We calculated the ionisation energy, band gap, electron affinity and surface energy of 19 films with (100) faces that contain selenium with PBEsol, using Quantum ESPRESSO, and the results are collected in the following table.

| crystal | crystal structure | film | ionisation energy (eV) | band gap (eV) | electron affinity (eV) | surface energy (J/m²) |
|---|---|---|---|---|---|---|
| Zn2TeSe(100) | Pmn2_1 | 4.1 Å | 5.8 | 2.75 | 3.0 | 0.3 |
| Zn2SeS(100) | Pmn2_1 | 7.8 Å | 6.0 | 2.42 | 3.6 | 0.4 |
| Be4CdSe5(100) | I-4m2 | 7.4 Å | 5.2 | 1.58 | 3.6 | 0.5 |
| Cd3Te2Se(100) | I-4m2 | 4.5 Å | 5.4 | 1.76 | 3.6 | 0.2 |
| MgZn2Te2Se(100) | Imm2 | 6.4 Å | 5.3 | 1.70 | 3.6 | 0.4 |
| Zn5Te2Se3(100) | Imm2 | 6.2 Å | 5.5 | 1.73 | 3.7 | 0.4 |
| Zn5Te4Se(100) | Imm2 | 6.4 Å | 5.3 | 1.50 | 3.8 | 0.4 |
| Zn3Se2S(100) | Cmc2_1 | 11.7 Å | 5.9 | 2.10 | 3.8 | 0.4 |
| Cd5Se2S3(100) | I-4m2 | 4.2 Å | 5.7 | 1.86 | 3.9 | 0.3 |
| Cd2TeSe(100) | P4/nmm | 8.3 Å | 4.7 | 0.83 | 3.9 | 0.2 |
| MgCd4Se4S(100) | Imm2 | 8.5 Å | 5.8 | 1.52 | 4.3 | 0.4 |
| MgHg2SeS2(100) | I-4m2 | 6.3 Å | 5.4 | 1.02 | 4.4 | 0.4 |
| Hg5TeSe4(100) | I-4m2 | 6.6 Å | 5.1 | 0.53 | 4.6 | 0.2 |
| Pb4TeSe2S(100) | C2/m | 21.3 Å | 5.1 | 0.53 | 4.6 | 0.5 |
| Pb4TeSe3(100) | C2/m | 21.4 Å | 5.1 | 0.48 | 4.6 | 0.5 |
| PtGeSe(100) | Pca2_1 | 6.0 Å | 5.5 | 0.86 | 4.7 | 0.7 |
| In2SeS(100) | Pmn2_1 | 6.1 Å | 5.4 | 0.68 | 4.7 | 0.6 |
| TeSe(100) | C2 | 22.3 Å | 5.1 | 0.25 | 4.9 | 0.5 |
| GaTlSe2(100) | I4/mcm | 8.0 Å | 5.8 | 0.84 | 4.9 | 0.2 |

The band gap ranges from 0.25 eV for TeSe(100) to 2.75 eV for Zn2TeSe(100). For most of the crystals, a larger electron affinity goes together with a smaller band gap. An exception is GaTlSe2(100): its electron affinity (4.9 eV) is larger than that of Pb4TeSe3(100) (4.6 eV), yet its band gap (0.84 eV) is larger than that of Pb4TeSe3(100) (0.48 eV). Averaged over the 6 crystals that contain zinc, the band gap is 2.03 eV, and over the others 0.98 eV.